Calculated values for crystals of four elements, volume per atom, density and formation energy

For 8 crystals of four elements we calculated the volume per atom, density and formation energy with LDA, using SIESTA. The results are collected in the table below. Note for newcomers: the mean atomic mass column comes from the chemical formula, not from the calculations.

| crystal | structure | volume per atom (Å³) | density (g/cm³) | mean atomic mass (u) | formation energy (eV/atom) |
|---|---|---|---|---|---|
| SrHfBiSb5 | P4/mmm | 26.492 | 8.49 | 135 | -0.252 |
| Pt2Ir2SiGe3 | Pm | 15.260 | 13.88 | 128 | -0.486 |
| Ir3Mo3SiGe2 | P-6 | 14.458 | 13.24 | 115 | -0.212 |
| CdHgSeS | I-4m2 | 26.432 | 6.66 | 106 | -0.420 |
| PtIr2RuSi4 | Pm | 13.791 | 11.93 | 99 | -0.707 |
| Ge2BiSb3Se8 | R3m | 24.936 | 6.43 | 97 | -0.283 |
| Co2Ni2IrSi10 | R3m | 13.000 | 6.03 | 47 | -0.544 |
| TiCo2RuSi8 | P4/mmm | 13.701 | 4.96 | 41 | -0.434 |

The volume per atom spans a range from 13.000 Å³ for Co2Ni2IrSi10 up to 26.492 Å³ for SrHfBiSb5. In most rows, a larger volume per atom is paired with a higher mean atomic mass. Treat this as a tendency, not a rule. CdHgSeS and Pt2Ir2SiGe3 go against this tendency. The volume per atom of CdHgSeS (26.432 Å³) is larger than that of Pt2Ir2SiGe3 (15.260 Å³), yet its mean atomic mass (106 u) is lower than the mean atomic mass of Pt2Ir2SiGe3 (128 u). Ge2BiSb3Se8 and Ir3Mo3SiGe2 form a further exception. Ge2BiSb3Se8 has 24.936 Å³ for its volume per atom and Ir3Mo3SiGe2 has 14.458 Å³, so the volume per atom of Ge2BiSb3Se8 is larger. Even so, Ge2BiSb3Se8 has a mean atomic mass of 97 u, which is lower than the 115 u of Ir3Mo3SiGe2.